Crystals of space group Cmmm, calculated minimum direct gaps

We calculated minimum direct gaps for 16 crystals of space group Cmmm with GLLB-SC, using GPAW 26.7.0. The table gives the results. The calculations use structures relaxed with PBE. Mean atomic masses follow from the chemical formulas and are not results of the calculations.

```
crystal     minimum direct gap (eV)  mean atomic mass (u)
ZrSiO4                         3.95                 30.55
GeSnO4                         2.45                 42.56
HfSnO4                         4.56                 60.20
ScNbN2O                        2.97                 36.38
TiSiO4                         2.95                 23.32
Ba2I2O                         5.01                108.89
Mg3ZnO4                        5.80                 25.29
BaS2                           3.18                 67.15
BiSbO4                         2.91                 65.79
Ca3PbF8                        8.16                 39.95
MgHgF4                         4.90                 50.15
HfGeO4                         3.64                 52.52
Ba3ZrTi2O9                     4.13                 49.53
MgZnF4                         8.77                 27.61
Si3GeO8                        6.01                 23.74
HfSiO4                         4.47                 45.10
```

Across these crystals, the minimum direct gap gives no clear indication of the mean atomic mass. Down the group, the minimum direct gap does not change in one direction: HfSiO4 4.47 eV, HfGeO4 3.64 eV, HfSnO4 4.56 eV.